**Minimum direct gap, ionisation energy and electron affinity across films that contain sulfur**

The minimum direct gap, ionisation energy and electron affinity in this table came from HSE06@PBE calculations run in GPAW, one for each of the 12 films that contain sulfur. Before any of this, the crystal structures had been relaxed with PBE.

```
crystal	crystal structure	film	minimum direct gap (eV)	ionisation energy (eV)	electron affinity (eV)
LiAlS2(11-20)	R3m	3.8 Å	4.7	7.2	2.6
SnPbTeS(11-20)	R3m	4.4 Å	1.9	5.1	3.3
Pb6SeS5(10-10)	P-3m1	3.7 Å	1.6	5.0	3.4
Pb2TeS(110)	P4/mmm	6.3 Å	1.3	4.7	3.4
Pb2SeS(110)	P4/mmm	9.2 Å	1.3	4.8	3.5
MgS(10-10)	P6_3mc	7.0 Å	3.9	7.4	3.6
ZnCd2SeS2(010)	Imm2	8.3 Å	2.3	6.4	4.1
MgCdS2(001)	–	10 Å, Cd at the surface	2.9	5.4	4.2
CdHgS2(11-20)	P3m1	8.4 Å	2.1	6.6	4.4
SnS2(001)	Fd-3m	10.6 Å	1.7	6.6	4.9
MgZnS2(001)	–	10 Å, Zn at the surface	2.6	6.3	5.1
PdPtS2(100)	–	9 Å, S at the surface	1.1	6.2	5.2
```

As a tendency rather than a strict rule, the crystals with the larger minimum direct gaps also had the higher ionisation energies. One exception was MgCdS2(001) against SnS2(001). MgCdS2(001) had the larger minimum direct gap (2.9 eV against 1.7 eV), yet its ionisation energy was lower, 5.4 eV against 6.6 eV.

Another case like that was Pb6SeS5(10-10) versus PdPtS2(100). The minimum direct gap of Pb6SeS5(10-10) came out at 1.6 eV and that of PdPtS2(100) at 1.1 eV, so Pb6SeS5(10-10) was ahead there, but the ionisation energy of Pb6SeS5(10-10) was lower at 5.0 eV, compared with 6.2 eV for PdPtS2(100). Looking down the minimum direct gap column, LiAlS2(11-20) came out on top with 4.7 eV, while PdPtS2(100) was at the other end with 1.1 eV. Averaged over the 4 crystals that contain lead, the minimum direct gap came to 1.5 eV, and over the rest to 2.7 eV.